Computed electron affinity, band gap and ionisation energy in a set of single layers

This table holds calculated electron affinity, band gap and ionisation energy for 7 single layers. The method was revPBE, and the program GPAW 26.7.0. The structures used were those relaxed previously with PBE, a separate method.

| crystal | electron affinity (eV) | band gap (eV) | ionisation energy (eV) |
|---|---|---|---|
| GeO | 2.725 | 2.783 | 5.5 |
| GeS | 3.216 | 1.825 | 5.0 |
| GeTe | 3.277 | 0.878 | 4.2 |
| Mg2GeSe6S | 4.480 | 1.518 | 6.0 |
| WMo2S6 | 4.123 | 1.622 | 5.7 |
| Sc2Bi2Te2SeS3 | 5.022 | 0.818 | 5.8 |
| GeSe | 3.269 | 1.178 | 4.4 |

Among these crystals the band gap is largest for GeO (2.783 eV) and smallest for Sc2Bi2Te2SeS3 (0.818 eV). A larger electron affinity mostly goes together with a smaller band gap in this table.

Against the tendency, Mg2GeSe6S shows a larger electron affinity than GeTe (4.480 eV against 3.277 eV) together with a larger band gap (1.518 eV against 0.878 eV). The mean band gap is 1.171 eV among the 3 crystals that contain selenium and 1.777 eV among the remainder.